**Shear modulus and maximum zone-centre phonon frequency without LO shift of crystals of space group Imm2 that contain phosphorus**

For 13 crystals of space group Imm2 that contain phosphorus, the table gives the shear modulus and maximum zone-centre phonon frequency without LO shift. The calculations used MACE-MPA-0 as implemented in MACE.

\begin{tabular}{lrr}
\hline
crystal & shear modulus (GPa) & max. phonon at Γ, no LO shift (cm⁻¹) \\
\hline
In7Sb4P3 & 20 & 288.8 \\
In3SbP2 & 22 & 309.1 \\
In3AsP2 & 26 & 309.8 \\
Ga3SbAsP & 32 & 321.3 \\
Al3SbAsP & 34 & 374.4 \\
Al2In3P5 & 37 & 414.0 \\
Al4InAs2P3 & 38 & 419.0 \\
Ga7AsP6 & 42 & 361.8 \\
Al3Ga2AsP4 & 42 & 434.2 \\
AlGaBP3 & 42 & 487.8 \\
Al3P2N & 54 & 594.2 \\
AlB4AsP4 & 62 & 510.5 \\
TaNbAsP & 113 & 319.6 \\
\hline
\end{tabular}

At 594.2 cm⁻¹, the maximum zone-centre phonon frequency without LO shift of Al3P2N is the highest in the set. The maximum zone-centre phonon frequency without LO shift of In7Sb4P3 is the lowest, at 288.8 cm⁻¹. Where the maximum zone-centre phonon frequency without LO shift is higher, the shear modulus is usually higher too. For Al4InAs2P3 and TaNbAsP the order is not as expected. Al4InAs2P3 has a higher maximum zone-centre phonon frequency without LO shift (419.0 cm⁻¹ against 319.6 cm⁻¹) and a lower shear modulus (38 GPa against 113 GPa). Crystals that contain aluminium (7 of them) have a mean maximum zone-centre phonon frequency without LO shift of 462.0 cm⁻¹, compared with 318.4 cm⁻¹ for the others.